The values of work function and density of states near the Fermi level shown here for 11 films that contain titanium were obtained from calculations with LDA, run in VASP. The geometries of the crystals come from an earlier relaxation with PBEsol.

| crystal | crystal structure | film | work function (eV) | DOS within 0.2 eV of the Fermi level (states/eV per atom) |
|---|---|---|---|---|
| Ti4V2Ni3(111) | – | 10 Å, V at the surface | 4.0 | 1.418 |
| TiAlRu2(110) | Heusler | 4.3 Å | 4.9 | 1.141 |
| TiFe(110) | – | 8 Å, Fe at the surface | 4.8 | 0.966 |
| TiS(11-20) | WC type | 6.4 Å | 4.0 | 0.958 |
| Ti2Al3Ir3(111) | – | 9 Å, Ir at the surface | 4.8 | 0.765 |
| Ti3Ta2Si10(001) | – | 11 Å, Ta at the surface | 4.4 | 0.727 |
| TiVSi2Ge2(100) | C2 | 8.3 Å | 4.5 | 0.659 |
| TiCrSb2(10-10) | – | 14 Å, Sb at the surface | 4.9 | 0.642 |
| TiAl3(111) | – | 9 Å, Al at the surface | 4.6 | 0.434 |
| Ti3CN2(010) | Immm | 8.5 Å | 3.5 | 0.310 |
| TiC(001) | rock salt | 10.7 Å | 4.9 | 0.167 |

The work function and the density of states near the Fermi level vary largely independently of one another across the table.